# Table of crystals that contain titanium with mean nearest-neighbour distance and density of states near the Fermi level

The table holds 11 crystals that contain titanium. It lists their mean nearest-neighbour distance and density of states near the Fermi level. The unnamed code was used to compute these with r2SCAN. The mean atomic mass is a property of the formula. The calculations do not produce it.

| crystal | structure | mean atomic mass (u) | mean nearest-neighbour distance (Å) | DOS within 0.2 eV of the Fermi level (states/eV per atom) |
|---|---|---|---|---|
| ZrTiNb2N4 | P4mm | 47.62 | 2.1680 | 0.42 |
| Ti2SiGe | Pmmm | 49.11 | 2.6273 | 0.53 |
| Ti2Ga3 | P4/m | 60.98 | 2.6335 | 0.49 |
| TiZn3 | Cu3Au type | 61.00 | 2.7422 | 0.74 |
| TiMo2N | P4/nmm | 63.44 | 2.2024 | 0.57 |
| TiWC2 | P-4m2 | 63.93 | 2.0169 | 0.40 |
| ZrTiNi2 | Heusler | 64.12 | 2.6824 | 1.19 |
| Hf2TiVSi4 | Pmm2 | 71.02 | 2.6059 | 0.55 |
| TiTa3C4 | Cmmm | 79.85 | 2.2105 | 0.29 |
| TiWSi | P3m1 | 86.60 | 2.5539 | 0.47 |
| TiNb3Ru5W | Pm | 101.58 | 2.6140 | 0.58 |

Of all crystals here, ZrTiNi2 has the highest density of states near the Fermi level. Its value is 1.19 states/eV per atom. The lowest density of states near the Fermi level is that of TiTa3C4, at 0.29 states/eV per atom. The density of states near the Fermi level mostly grows with the mean nearest-neighbour distance. A few crystals may break this pattern. Compare Ti2Ga3 with TiMo2N. The mean nearest-neighbour distance is larger for Ti2Ga3, at 2.6335 Å against 2.2024 Å. The density of states near the Fermi level of Ti2Ga3, 0.49 states/eV per atom, is nevertheless lower than that of TiMo2N, 0.57 states/eV per atom.